## Elastic constant C12 and lattice parameter a of crystals with the rock-salt structure

The data set contains 6 crystals with the rock-salt structure. For each, the elastic constant C12 and lattice parameter a were calculated with CHGNet 0.3.0, using the chgnet package.

```
crystal,C12 (GPa),a (Å)
VC,295,4.16
TaC,225,4.48
CdO,83,4.78
HgS,58,5.58
YP,59,5.68
LaBi,40,6.63
```

Values of the elastic constant C12 lie between 40 GPa, for LaBi, and 295 GPa, for VC. Crystals with a larger lattice parameter a tend to have a lower elastic constant C12, although the relation is not strict. One case that departs from this is YP, whose lattice parameter a of 5.68 Å exceeds the 5.58 Å of HgS, while its elastic constant C12 of 59 GPa is higher than the 58 GPa of HgS.